### Calculated mean nearest-neighbour distance and net spin moment per atom of crystals of three elements

Calculations with PBEsol in VASP gave the mean nearest-neighbour distance and net spin moment per atom listed here for 11 crystals of three elements.

```
crystal   structure  mean nearest-neighbour distance (Å)  net moment per atom (μB)
SrMn4O8        R-3m                               1.9601                      0.77
Co4GeSn       P-6m2                               2.3872                      0.32
MnNiTe2       P-3m1                               2.6667                      0.82
CrGaO3          R32                               1.9458                      0.00
Gd2YO2       I4/mmm                               2.5651                      2.89
Ti4NiRh5     P4/mmm                               2.5954                      0.02
MnCoPt2        Pmmm                               2.6380                      0.00
Co2Ni2Rh       Immm                               2.4178                      1.09
SmClO        P4/nmm                               2.5396                      1.67
MnHg2Pb2       Fmmm                               2.7377                      0.54
MnFeAs        P-62m                               2.3855                      1.40
```

No clear relation between mean nearest-neighbour distance and net spin moment per atom showed up in this table. Although Gd2YO2 and Ti4NiRh5 were nearly equal in mean nearest-neighbour distance (2.5651 Å, 2.5954 Å), the net spin moment per atom was 2.89 μB for Gd2YO2 and 0.02 μB for Ti4NiRh5.